I calculated the mean nearest-neighbour distance, net spin moment per atom and density of 8 crystals that contain manganese with PBEsol in VASP and list the results in the table below.

| crystal | mean nearest-neighbour distance (Å) | net moment per atom (μB) | density (g/cm³) |
|---|---|---|---|
| SrMnP2 (P4/nmm) | 2.568 | 0.00 | 4.550 |
| Mg14MnCuO16 (P4/mmm) | 2.083 | 0.13 | 3.947 |
| Na2MnN2 (P-3m1) | 2.126 | 0.48 | 3.196 |
| Mn3Zn4Cu (Cmmm) | 2.568 | 1.05 | 8.008 |
| MnNi2Sb (P4_2/mmc) | 2.553 | 1.07 | 8.827 |
| MnCoS2 (R-3m) | 2.347 | 1.10 | 5.479 |
| Mn3Sb (Cu3Au type) | 2.658 | 1.50 | 8.962 |
| Mn2FePt (F-43m) | 2.533 | 1.91 | 11.967 |

Crystals with a larger net spin moment per atom tend to have a higher density as well. Compare Na2MnN2 and SrMnP2. The net spin moment per atom of Na2MnN2 is larger (0.48 μB against 0.00 μB), but its density is lower (3.196 g/cm³ against 4.550 g/cm³), contrary to the tendency. Mn2FePt shows the highest density in the table, 11.967 g/cm³, while Na2MnN2 shows the lowest, 3.196 g/cm³.